Computed volume per atom and elastic constant C33 of selected crystals of four elements

This table gives calculated values of the volume per atom and elastic constant C33 for 9 crystals of four elements. All calculations were carried out with PET-OMat-S in UPET 0.3.1.

```
crystal,volume per atom (Å³),C33 (GPa)
GdYPt2Sb2 (R3m),24.44,162
Co2NiRuSi8 (R3m),13.53,227
TiTa2AlCo8 (P3m1),12.31,325
TiMn2MoO6 (R3),11.76,191
In6Te2SeS12 (I4/m),27.66,71
YSc2Al2N5 (R-3m),10.91,426
Ca2AgAuP2 (P-6m2),21.22,82
InCo6BiN2 (P4/mmm),11.94,252
Cd3CoNi3Ag (P4mm),15.34,110
```

If the crystals are compared in pairs, the one with the higher elastic constant C33 usually has the smaller volume per atom. The trend does not hold everywhere. Compare TiTa2AlCo8 and TiMn2MoO6, with an elastic constant C33 of 325 GPa and 191 GPa respectively. Although TiTa2AlCo8 has the higher elastic constant C33, its volume per atom of 12.31 Å³ is larger than the 11.76 Å³ found for TiMn2MoO6. Averaged over the 4 crystals that contain cobalt, the volume per atom is 13.28 Å³. The remaining crystals average 19.20 Å³. The volume per atom ranges from 10.91 Å³ for YSc2Al2N5 to 27.66 Å³ for In6Te2SeS12.